# Computed defect formation energy, maximum shift of a host atom and outward shift of the neighbours of boron vacancies

The table lists defect formation energy, maximum shift of a host atom and outward shift of the neighbours for 7 boron vacancies, calculated at the SevenNet-l3i5+D3(BJ) level with SevenNet.

\begin{tabular}{lrrrrr}
\hline
crystal & crystal structure & defect & defect formation energy (eV) & max. shift of a host atom (Å) & mean outward shift of neighbours (Å) \\
\hline
B5SbAs4 & R3m & B vacancy (site 3 of 5), cell of 29 atoms & 1.292 & 0.12 & -0.040 \\
B & R-3m & B vacancy (7-fold site), cell of 47 atoms & 2.241 & 0.11 & -0.003 \\
B6P & R-3m & B vacancy (next to 6 B), cell of 27 atoms & 2.729 & 0.14 & 0.024 \\
AlGaB4N6 & Pm & B vacancy (site 3 of 4), cell of 23 atoms & 6.558 & 0.20 & 0.151 \\
BN & wurtzite & B vacancy, +2.4\% biaxial strain in the (0001) plane, cell of 47 atoms & 7.999 & 0.19 & 0.171 \\
NbBO4 & I4\_1/amd & B vacancy, cell of 35 atoms & 10.062 & 0.12 & 0.120 \\
K3Nb3B2O12 & P-62m & B vacancy, cell of 39 atoms & 10.611 & 0.48 & 0.245 \\
\hline
\end{tabular}

In general, the outward shift of the neighbours is larger where the maximum shift of a host atom is larger. The tendency does not hold for the B vacancy in B5SbAs4 and the B vacancy in B. With a larger maximum shift of a host atom (0.12 Å against 0.11 Å), the B vacancy in B5SbAs4 still has a smaller outward shift of the neighbours (−0.040 Å against −0.003 Å). The B vacancy in K3Nb3B2O12 has the largest maximum shift of a host atom in the table (0.48 Å), and the B vacancy in B has the smallest maximum shift of a host atom (0.11 Å). Only neutral defects are considered. The pure elements serve as the source and sink for added or removed atoms.